Computed values of change in volume per atom and distance to the site's neighbours for point defects in crystals that contain indium

I used VASP with PBE to calculate the change in volume per atom and distance to the site's neighbours of 10 point defects in crystals that contain indium. The table collects the results.

| crystal | crystal structure | defect | change in volume (%) | mean distance to neighbours (Å) |
|---|---|---|---|---|
| Sc2InN3 | P-3m1 | Zn-doped, cell of 36 atoms | −1.000 | 2.32 |
| InN | zinc blende | 6.25% S | 3.579 | 2.54 |
| AlIn6As2P5 | R3m | 5.56% Si | −0.911 | 2.37 |
| AlInS3 | R-3 | Ga-doped, cell of 30 atoms | 0.542 | 2.48 |
| Al4In4Sb5As3 | P3m1 | 25% Hg | −0.647 | 2.71 |
| In5Sb2As3 | Cm | 20% Hg | −0.378 | 2.70 |
| InAgO2 | P6_3/mmc | Pb-doped, cell of 32 atoms | 2.156 | 2.29 |
| Ga3InP4 | P-43m | 6.25% Si | 0.459 | 2.44 |
| AlInSbAs | Pmm2 | Cd-doped, cell of 32 atoms | −0.349 | 2.75 |
| AlGa3InAs5 | R3m | Fe-doped, cell of 30 atoms | −0.760 | 2.42 |

- Sorting the crystals by distance to the site's neighbours does not bring their change in volume per atom into any recognisable order.
- I split the table into the 5 crystals that contain arsenic and the others. The mean change in volume per atom is −0.609 % for the first group and 1.147 % for the second.
- No crystal here has a change in volume per atom above that of InN with 6.25% S (3.579 %) or below that of Zn-doped Sc2InN3 (−1.000 %).